### Mean nearest-neighbour distance, ionisation energy, minimum direct gap and electron affinity computed for films with (100) faces

The table lists the mean nearest-neighbour distance, ionisation energy, minimum direct gap and electron affinity of 8 films with (100) faces, calculated with PBE in Quantum ESPRESSO.

```
crystal        crystal structure    film  mean nearest-neighbour distance (Å)  ionisation energy (eV)  minimum direct gap (eV)  electron affinity (eV)
GeO2(100)                 rutile   6.7 Å                                1.864                     8.4                     2.23                   6.213
TiO2(100)                 rutile  11.6 Å                                1.885                     7.6                     2.07                   5.539
ZrO2(100)                 Pca2_1   5.3 Å                                2.018                     7.3                     3.77                   3.502
In2SeS(100)               Pmn2_1   4.1 Å                                2.556                     5.6                     1.33                   4.457
AlGa4P5(100)               I-4m2   7.8 Å                                2.355                     5.5                     1.75                   4.133
Ga3As2N(100)                Imm2   7.6 Å                                2.114                     5.2                     1.18                   4.030
Rb2S3(100)                Cmc2_1  11.3 Å                                2.575                     4.4                     1.37                   3.058
BaGaCuP2(100)              I-4m2   4.0 Å                                2.464                     3.8                     0.53                   3.372
```

Rb2S3(100) has the largest mean nearest-neighbour distance in the table, 2.575 Å, and GeO2(100) has the smallest mean nearest-neighbour distance, 1.864 Å. There is a tendency for the mean nearest-neighbour distance to be smaller when the ionisation energy is higher. The tendency does not hold for In2SeS(100) and Ga3As2N(100). Although In2SeS(100) has a higher ionisation energy (5.6 eV against 5.2 eV), its mean nearest-neighbour distance of 2.556 Å is larger than the 2.114 Å of Ga3As2N(100).